Results for films with (0001) faces: density of states near the Fermi level and mean nearest-neighbour distance

For 10 films with (0001) faces, density of states near the Fermi level and mean nearest-neighbour distance were calculated with PBEsol in Quantum ESPRESSO 7.5 and are given in the table.

```
crystal        crystal structure                     film  DOS within 0.2 eV of the Fermi level (states/eV per atom)  mean nearest-neighbour distance (Å)
Ni(0001)                     hcp                    4.0 Å                                                        1.9                                2.407
Ta2Co9W(0001)               R-3m                    6.1 Å                                                        1.5                                2.466
Ti(0001)                     hcp                   11.5 Å                                                        1.4                                2.745
Co(0001)                     hcp                   11.9 Å                                                        0.8                                2.402
Ti3Al2(0001)                   –  12 Å, Al at the surface                                                        0.7                                2.822
Sc2Se2O(0001)                  –   7 Å, Se at the surface                                                        0.7                                2.392
CrSn2(0001)               P6_422                    5.0 Å                                                        0.6                                2.816
MgAl2(0001)            CdI2 type                   21.5 Å                                                        0.4                                2.901
Au(0001)                     hcp                    7.2 Å                                                        0.3                                2.859
Cd(0001)                     hcp                    5.6 Å                                                        0.3                                2.939
```

Although Ni(0001) and Co(0001) were close in mean nearest-neighbour distance (2.407 Å, 2.402 Å), their density of states near the Fermi level was not: 1.9 states/eV per atom for Ni(0001), 0.8 states/eV per atom for Co(0001). On the whole, a larger mean nearest-neighbour distance went with a lower density of states near the Fermi level in this table. Ta2Co9W(0001) and Sc2Se2O(0001) did not fit the tendency. Ta2Co9W(0001) had the larger mean nearest-neighbour distance, 2.466 Å against 2.392 Å, and still the higher density of states near the Fermi level, 1.5 states/eV per atom against 0.7 states/eV per atom.